Densities of states near the Fermi level of crystals that contain germanium

We now look at 10 crystals that contain germanium. Their densities of states near the Fermi level, as given below, come from PBE+D3(BJ) calculations carried out in CP2K 2026.2. Before these calculations, the structures were relaxed with a different method, PBE. We should keep in mind that the mean atomic mass comes from the formula alone, not from the calculations.

```
crystal     structure  DOS within 0.2 eV of the Fermi level (states/eV per atom)  mean atomic mass (u)
In2CdGeO6       P-6m2                                                      0.086                 51.07
Cu2GeSe3         Imm2                                                      0.172                 72.77
Si2Ge5C3          R3m                                                      0.174                 45.54
GeSn4C3           R3m                                                      0.175                 72.94
Si3GeC2         I-4m2                                                      0.186                 30.15
Si2GeC           P3m1                                                      0.213                 35.20
Ge3C            P-6m2                                                      0.240                 57.48
Na2Au2GePb         Cm                                                      0.279                119.96
BaGe             Cmcm                                                      0.326                104.98
K2Ge2CS          P3m1                                                      0.704                 44.59
```

K2Ge2CS has the highest density of states near the Fermi level of the table, 0.704 states/eV per atom. At the other end is In2CdGeO6, with 0.086 states/eV per atom. We find no clear connection between the mean atomic mass and the density of states near the Fermi level in these crystals.